We calculated the defect formation energy, outward shift of the neighbours and maximum shift of a host atom of 11 point defects in crystals that contain selenium with MACE-MPA-0, running the calculations in MACE. The table gathers the results.

| crystal | crystal structure | defect | defect formation energy (eV) | mean outward shift of neighbours (Å) | max. shift of a host atom (Å) |
|---|---|---|---|---|---|
| Hg2SeS | P3m1 | Se vacancy, −3% biaxial strain in the (0001) plane, cell of 35 atoms | 0.84 | −0.334 | 0.7 |
| GeSb2Te3Se | – | Ge-on-Te antisite (next to 3 Ge and 3 Sb), sheet, cell of 28 atoms | 0.92 | −0.170 | 0.3 |
| Cd2HgSeS2 | P3m1 | Se vacancy, +1.6% biaxial strain in the (0001) plane, cell of 23 atoms | 1.43 | −0.151 | 1.8 |
| Cu6SeS5 | P3m1 | Cu vacancy (site 1 of 6), cell of 35 atoms | 0.47 | −0.134 | 0.2 |
| Ge2SnTe2Se | Cm | Ge-on-Sn antisite, cell of 24 atoms | 0.39 | −0.082 | 0.1 |
| PtSe2 | – | Pt vacancy, sheet, cell of 35 atoms | 3.28 | −0.081 | 0.6 |
| LiGaSe2 | R3m | Se vacancy (next to 3 Ga and 1 Li), cell of 27 atoms | 2.65 | −0.068 | 2.4 |
| BiSbTeSe2 | – | Se vacancy (next to 2 Bi and 1 Sb), sheet, cell of 19 atoms | 1.36 | −0.055 | 0.2 |
| SnPbTeSe2 | – | Se-on-Te antisite, sheet, cell of 35 atoms | −0.25 | −0.052 | 0.1 |
| Ga2SeS | – | Se-on-Ga antisite (next to 1 Ga, 1 S and 2 Se), sheet, cell of 36 atoms | 2.84 | 0.217 | 0.5 |
| ZrSe2 | P2_1/c | Se vacancy (4-fold site), cell of 23 atoms | 0.04 | 0.228 | 0.4 |

Splitting the table helps here. Crystals that contain tellurium, 4 in all, average 0.2 Å in maximum shift of a host atom, and the rest average 0.9 Å. As a rough rule, crystals with a higher defect formation energy also tend to have a larger maximum shift of a host atom. Not every pair follows this rule. The Se vacancy in BiSbTeSe2 has a higher defect formation energy than the Se vacancy in ZrSe2 (1.36 eV against 0.04 eV), yet its maximum shift of a host atom is smaller: 0.2 Å against 0.4 Å.

These are neutral defects. Their energies are for exchanging atoms with the pure elements.